Transverse speed of sound, density and Poisson's ratio of crystals of space group C2/m that contain oxygen

The table below lists the transverse speed of sound, density and Poisson's ratio of 20 crystals of space group C2/m that contain oxygen, all calculated with PBE in VASP.

```
crystal,transverse speed of sound (km/s),density (g/cm³),Poisson's ratio
InCu7O4,1.2,5.8,0.45
Hf2In2O7,1.9,6.8,0.39
ZnAg2SnO4,2.2,6.8,0.37
Cd2Sn3O8,2.3,6.3,0.35
Ba2TaBiO6,2.4,7.8,0.33
MgHfO3,2.5,6.4,0.32
MnCdO2,2.5,6.7,0.36
AlIn2Cu3O6,2.8,5.8,0.35
AlInCu2O4,3.0,5.6,0.33
Sr4MgZnB4O12,3.3,4.3,0.29
ZnSiO3,3.6,4.8,0.34
NaNiO2,3.7,4.6,0.26
NaMnO2,3.7,4.0,0.23
Mg4HfSiO8,4.0,4.7,0.28
Na2LiCo3O6,4.2,4.9,0.25
Zr3GeO8,4.2,5.4,0.29
Mg3Zn2O5,4.3,4.8,0.26
Mg4SiGeO8,4.6,3.8,0.28
Al2Ga2SiO8,4.7,4.4,0.26
Mg4ZnO5,5.0,4.2,0.22
```

As a rule, though not without exceptions, the crystals whose transverse speed of sound is higher are those whose Poisson's ratio is lower. You can see an exception in Mg4SiGeO8 and NaMnO2: Mg4SiGeO8 has the higher transverse speed of sound of the two, 4.6 km/s compared with 3.7 km/s, and still its Poisson's ratio (0.28) is higher than that of NaMnO2 (0.23). Grouping the crystals gives the following means for the Poisson's ratio: 0.38 for the 4 that contain indium, and 0.29 for the remainder.

Because PBE usually gives volumes slightly larger than measured ones, the densities it yields are slightly too low.